Calculated volume per atom, density of states near the Fermi level and density of crystals that contain tin

The volume per atom, density of states near the Fermi level and density listed here for 11 crystals that contain tin are calculated values. We obtained them with rev-vdW-DF2 in CP2K 2026.2. The mean atomic mass in the table is not a result of the calculations. It follows directly from the formula.

| crystal | volume per atom (Å³) | mean atomic mass (u) | DOS within 0.2 eV of the Fermi level (states/eV per atom) | density (g/cm³) |
|---|---|---|---|---|
| TaSiSnC (P3m1) | 17.15 | 84.9 | 0.77 | 8.2 |
| TaSnSe4 (P-6m2) | 24.06 | 102.6 | 0.58 | 7.1 |
| NbSnSe3S (P3m1) | 23.35 | 80.1 | 0.58 | 5.7 |
| Nb2SnS6 (P-3m1) | 20.37 | 55.2 | 0.49 | 4.5 |
| InAgAu2Sn4 (P2/m) | 25.69 | 136.4 | 0.46 | 8.8 |
| SnSeS (P6_3mc) | 24.22 | 76.6 | 0.44 | 5.2 |
| LaRhSn3 (I4mm) | 26.20 | 119.6 | 0.36 | 7.6 |
| CuSnO2 (P4mm) | 16.09 | 53.6 | 0.30 | 5.5 |
| CuSn3O4 (P4mm) | 17.48 | 60.5 | 0.21 | 5.7 |
| GeSnC8 (R3m) | 8.95 | 28.7 | 0.16 | 5.3 |
| GeSnP2 (I-42d) | 23.54 | 63.3 | 0.12 | 4.5 |

SnSeS and GeSnC8 have nearly the same density (5.2 g/cm³ and 5.3 g/cm³) but clearly different mean atomic masses: 76.6 u and 28.7 u. As a rule, the mean atomic mass is higher where the density is higher. This is a tendency, not a strict law. CuSnO2 and GeSnP2 are an example where the tendency fails: the density of CuSnO2 is higher (5.5 g/cm³ against 4.5 g/cm³), and still its mean atomic mass, 53.6 u, is lower than the 63.3 u found for GeSnP2. Although its atoms are heavier, GeSnP2 is the less dense of the two. This is because the volume per atom of GeSnP2 is 23.54 Å³, compared with 16.09 Å³ for CuSnO2. If you separate the 3 crystals that contain sulfur from the others, their mean density is 5.1 g/cm³, against 6.6 g/cm³ for the remainder.